**Volume per atom, minimum direct gap and effective electron mass across a set of crystals of space group P4/mbm**

Calculations with PBEsol in GPAW provide the volume per atom, minimum direct gap and effective electron mass of the 6 crystals of space group P4/mbm gathered in the table below.

| crystal | volume per atom (Å³) | minimum direct gap (eV) | electron mass (mₑ) |
|---|---|---|---|
| K3SiBr7 | 31.86 | 1.794 | 0.8 |
| Na3SiH7 | 10.16 | 2.198 | 0.5 |
| Rb3SiH7 | 15.19 | 2.818 | 0.7 |
| K3SiCl7 | 26.38 | 3.262 | 1.0 |
| Tl3GeF7 | 16.99 | 3.406 | 0.5 |
| K3SiF7 | 14.72 | 6.133 | 0.5 |

Among these crystals the volume per atom is largest for K3SiBr7, at 31.86 Å³, and smallest for Na3SiH7, at 10.16 Å³. Comparing the volume per atom with the effective electron mass, one finds that the two mostly rise together, a larger volume per atom going with a larger effective electron mass in most of the table. A departure from this tendency is seen for K3SiBr7 and K3SiCl7. Of the two, K3SiBr7 has the larger volume per atom, 31.86 Å³ compared with 26.38 Å³, whereas its effective electron mass, 0.8 mₑ, is smaller than the 1.0 mₑ of K3SiCl7. Grouping the crystals shows a mean volume per atom of 24.32 Å³ for the 3 that contain potassium, set against 14.11 Å³ for all the others.